Results: distance to the site's neighbours and maximum gap near the Fermi level of nitrogen-doped crystals

The table below lists the distance to the site's neighbours and maximum gap near the Fermi level of 6 nitrogen-doped crystals, as calculated with PBEsol in VASP.

```
crystal,crystal structure,defect,mean distance to neighbours (Å),max. gap near the Fermi level (eV)
ZnSiO3,Imm2,"N-doped, cell of 30 atoms",1.799,1.7
Mg2TiO4,Imma,"N-doped, cell of 28 atoms",2.074,1.1
Be2C,antifluorite,"N-doped, cell of 24 atoms",1.913,0.3
Mg3ZnO4,Pmm2,"N-doped, cell of 32 atoms",2.058,1.8
ZrO2,I4_1/amd,"N-doped, cell of 30 atoms",2.153,2.5
Zr3HfO8,Pmm2,"N-doped, cell of 24 atoms",2.080,2.7
```

When the crystals are compared in pairs, the one with the larger maximum gap near the Fermi level usually also has the larger distance to the site's neighbours. Compare N-doped ZnSiO3 and N-doped Mg2TiO4: the maximum gap near the Fermi level is larger for N-doped ZnSiO3 (1.7 eV against 1.1 eV), whereas the distance to the site's neighbours of N-doped ZnSiO3 is smaller (1.799 Å against 2.074 Å). This does not follow the tendency.